**Calculated volume per atom, maximum zone-centre phonon frequency without LO shift and minimum optical phonon frequency for crystals of space group I4/mcm**

We calculated volume per atom, maximum zone-centre phonon frequency without LO shift and minimum optical phonon frequency for 10 crystals of space group I4/mcm with PBEsol in the unnamed code, and the results are collected in the table below.

| crystal | volume per atom (Å³) | max. phonon at Γ, no LO shift (cm⁻¹) | min. optical phonon at Γ (cm⁻¹) |
|---|---|---|---|
| Mn2B | 8.50 | 636 | 243.30 |
| Mn2P | 10.51 | 512 | 197.02 |
| Zr2Ni | 17.69 | 226 | 125.18 |
| Al5Pd | 16.71 | 423 | 116.28 |
| In2Ni | 18.07 | 207 | 88.52 |
| Th2Tl | 29.80 | 136 | 49.53 |
| Th2Zn | 25.68 | 159 | 46.63 |
| YTlTe2 | 32.33 | 184 | 28.22 |
| MgSb2 | 24.65 | 269 | -41.36 |
| InSe | 26.42 | 229 | -43.02 |

In most cases a larger volume per atom goes along with a lower minimum optical phonon frequency. Th2Tl and MgSb2 are a case where it does not hold. Th2Tl has 29.80 Å³ for volume per atom and MgSb2 has 24.65 Å³, yet the minimum optical phonon frequency of Th2Tl is higher, at 49.53 cm⁻¹ against -41.36 cm⁻¹. The volume per atom is largest for YTlTe2, at 32.33 Å³, and smallest for Mn2B, at 8.50 Å³.

A quick note on the table: negative frequencies stand for imaginary ones. An imaginary frequency means the structure is not stable in this form.